# Films that contain phosphorus: ionisation energy and minimum direct gap

This table covers 19 films that contain phosphorus. For each crystal it gives the ionisation energy and minimum direct gap. The values come from calculations with HSE06@PBE in GPAW. These calculations start from structures relaxed with PBE.

```
crystal,crystal structure,film,ionisation energy (eV),minimum direct gap (eV)
AlGa2P3(11-20),P3m1,3.9 Å,6.22,2.894
Al5P4N(100),Imm2,7.5 Å,6.15,2.349
MgSnP2(110),I-42d,4.2 Å,6.14,2.263
AlP(110),zinc blende,5.8 Å,6.06,1.295
GaAlP2(11-20),P3m1,11.7 Å,6.01,2.501
Al2AsP(11-20),P3m1,9.9 Å,5.97,2.534
Al2GaIn2P5(010),Cm,8.0 Å,5.93,2.354
Al4As3P(010),Cm,10.0 Å,5.82,1.828
Al6As5P(010),Cm,12.1 Å,5.78,2.260
Al2GaAs2P(010),Imm2,6.0 Å,5.77,1.375
Al2GaAsP2(010),Imm2,17.8 Å,5.74,2.344
GaIn2P3(100),I-4m2,8.2 Å,5.61,1.903
AlIn2As2P(010),Cm,8.4 Å,5.57,1.867
AlB2AsP2(11-20),P3m1,8.7 Å,5.56,1.554
Ga6As5P(010),Cm,6.1 Å,5.46,1.344
Ga5In10As11P4(11-20),–,"11 Å, P at the surface",5.36,1.170
Ga2SbP(11-20),–,"8 Å, Sb at the surface",5.28,1.974
LiMgP(10-10),P-62m,17.0 Å,4.29,1.480
K3P(0001),P6_3/mmc,10.1 Å,2.54,0.888
```

Crystals with a larger minimum direct gap mostly have a higher ionisation energy as well. The tendency does not hold for Ga2SbP(11-20) and AlP(110). The minimum direct gap of Ga2SbP(11-20) is 1.974 eV, that of AlP(110) is 1.295 eV. The ionisation energy of Ga2SbP(11-20) is 5.28 eV, that of AlP(110) is 6.06 eV, so it is lower for Ga2SbP(11-20).

AlGa2P3(11-20) has the largest minimum direct gap, with 2.894 eV. K3P(0001) has the smallest, with 0.888 eV. 12 crystals in the table contain aluminium. Their mean minimum direct gap is 2.096 eV. The mean for the others is 1.575 eV.